### Calculated net spin moment per atom, degree of spin polarisation near the Fermi level and density of states near the Fermi level of crystals that contain carbon

The following table holds the net spin moment per atom, degree of spin polarisation near the Fermi level and density of states near the Fermi level of 8 crystals that contain carbon. All values come from calculations with LDA in Quantum ESPRESSO. A relaxation with PBE precedes these calculations and fixes the structures.

```
crystal,structure,net moment per atom (μB),degree of spin polarisation (%),DOS within 0.2 eV of the Fermi level (states/eV per atom)
FeNiC2O6,R-3,0.60,100,0.5
Mn3SnC,Pm-3m,0.63,37,0.8
CrMoC2,R-3m,0.37,33,0.7
CrMoC2,P4/mmm,0.39,32,0.7
CoCuC2,Amm2,0.18,30,0.7
Mn6Hg2CN,P4/mmm,1.70,13,1.1
Mn6Cd2CN,P4/mmm,1.54,7,1.1
Ti4CrC5,R-3m,0.01,3,0.3
```

In most cases a higher density of states near the Fermi level comes with a larger net spin moment per atom. A case that does not fit is the comparison of CrMoC2 (R-3m) (density of states near the Fermi level 0.7 states/eV per atom, net spin moment per atom 0.37 μB) with FeNiC2O6 (density of states near the Fermi level 0.5 states/eV per atom, net spin moment per atom 0.60 μB), where the higher density of states near the Fermi level is accompanied by a smaller net spin moment per atom. Grouping the 3 crystals that contain manganese gives a mean density of states near the Fermi level of 1.0 states/eV per atom. Outside this group the mean is 0.6 states/eV per atom.